## Crystals that contain lead, calculated volume per atom, density and minimum direct gap

Calculations with HSE06 in VASP gave the volume per atom, density and minimum direct gap of 7 crystals that contain lead, which are listed here. The mean atomic mass is derived from the formula of each crystal and is not a calculated quantity.

| crystal | structure | volume per atom (Å³) | density (g/cm³) | minimum direct gap (eV) | mean atomic mass (u) |
|---|---|---|---|---|---|
| TlPbBr3 | R-3c | 38.963 | 5.551 | 3.1 | 130 |
| TlPbBr3 | I4/mcm | 38.825 | 5.571 | 2.7 | 130 |
| CaGe2PbO6 | Fm-3m | 10.858 | 7.471 | 2.2 | 49 |
| LiPbBr3 | cubic perovskite | 41.236 | 3.655 | 2.2 | 91 |
| ZnSnPbSe3 | P3m1 | 32.855 | 5.292 | 1.7 | 105 |
| CaPb2O5 | C2/c | 15.523 | 7.147 | 1.7 | 67 |
| BeHg2PbTe4 | R3m | 34.417 | 6.802 | 0.9 | 141 |

Across the table, the density generally falls as the volume per atom rises. The tendency does not hold for TlPbBr3 (I4/mcm) and ZnSnPbSe3. Although TlPbBr3 (I4/mcm) has the larger volume per atom, 38.825 Å³ compared with 32.855 Å³, its density of 5.571 g/cm³ is higher than the 5.292 g/cm³ of ZnSnPbSe3. The higher density of TlPbBr3 (I4/mcm) compared with ZnSnPbSe3, despite its larger volume per atom, follows from its heavier atoms: the mean atomic mass is 130 u for TlPbBr3 (I4/mcm) and 105 u for ZnSnPbSe3.